Table of calculated formation energy, maximum zone-centre phonon frequency without LO shift and mean nearest-neighbour distance for crystals that contain thallium

All values of formation energy, maximum zone-centre phonon frequency without LO shift and mean nearest-neighbour distance in the table refer to 14 crystals that contain thallium and were computed with MACE at the MACE-MPA-0 level.

```
crystal	formation energy (eV/atom)	max. phonon at Γ, no LO shift (cm⁻¹)	mean nearest-neighbour distance (Å)
AlTlNi2 (P4/mmm)	-0.01	234.01	2.664
GaIn2TlTe6 (P-6m2)	-0.05	160.63	2.897
Tl2Te5 (I4/m)	-0.07	135.44	2.978
TlCuTe2 (P-4m2)	-0.16	145.80	2.692
TlAgSe2 (P3m1)	-0.17	154.04	2.653
AlTlCO (P6_3mc)	-0.24	577.55	2.039
YTlGe2N4 (I-4)	-0.27	691.71	2.039
ZrZnTl2S4 (C2/m)	-0.86	288.89	2.644
InTl2AuCl6 (P-3m1)	-0.92	247.31	2.724
Tl2ICl (P4/mmm)	-0.93	62.55	3.446
Tl2PdCl4 (P4/mmm)	-0.95	303.70	2.642
InTl2CuCl6 (P-3m1)	-1.02	254.72	2.703
ScTlTeSe (R3m)	-1.10	219.14	2.951
ErTlTeSe (R3m)	-1.23	136.79	3.064
```

The maximum zone-centre phonon frequency without LO shift tends to decrease as the mean nearest-neighbour distance increases, so that crystals whose mean nearest-neighbour distance is larger mostly show a lower maximum zone-centre phonon frequency without LO shift. This trend does not hold for every pair, however. Of InTl2AuCl6 and TlAgSe2, InTl2AuCl6 has the larger mean nearest-neighbour distance (2.724 Å against 2.653 Å), yet its maximum zone-centre phonon frequency without LO shift (247.31 cm⁻¹) is higher than that of TlAgSe2 (154.04 cm⁻¹).